Computed lattice parameter c, density and band gap for a set of crystals with the rutile structure

What follows is a table of 8 crystals with the rutile structure together with their lattice parameter c, density and band gap, each value calculated with PBE+D4 in CP2K.

```json
[
  {"crystal": "LaH2", "c (Å)": 4.0747, "density (g/cm³)": 4.9, "band gap (eV)": 0.00},
  {"crystal": "CaF2", "c (Å)": 3.6186, "density (g/cm³)": 2.6, "band gap (eV)": 6.69},
  {"crystal": "ZnF2", "c (Å)": 3.1916, "density (g/cm³)": 4.7, "band gap (eV)": 3.47},
  {"crystal": "HgF2", "c (Å)": 4.0211, "density (g/cm³)": 7.6, "band gap (eV)": 0.88},
  {"crystal": "MgF2", "c (Å)": 3.1381, "density (g/cm³)": 3.0, "band gap (eV)": 6.58},
  {"crystal": "MgH2", "c (Å)": 2.9975, "density (g/cm³)": 1.5, "band gap (eV)": 3.74},
  {"crystal": "SiO2", "c (Å)": 2.6900, "density (g/cm³)": 4.2, "band gap (eV)": 5.21},
  {"crystal": "CdF2", "c (Å)": 3.5807, "density (g/cm³)": 5.2, "band gap (eV)": 2.87}
]
```

The highest density in this set belongs to HgF2 (7.6 g/cm³), and the lowest density belongs to MgH2 (1.5 g/cm³). Across the table, crystals with a larger band gap mostly have a lower density, although the link is not strict. A counterexample appears with MgF2 and MgH2: with 6.58 eV against 3.74 eV, MgF2 has the larger band gap, and still its density is higher, at 3.0 g/cm³ compared with 1.5 g/cm³. The measured band gaps are usually larger than those calculated with PBE+D4.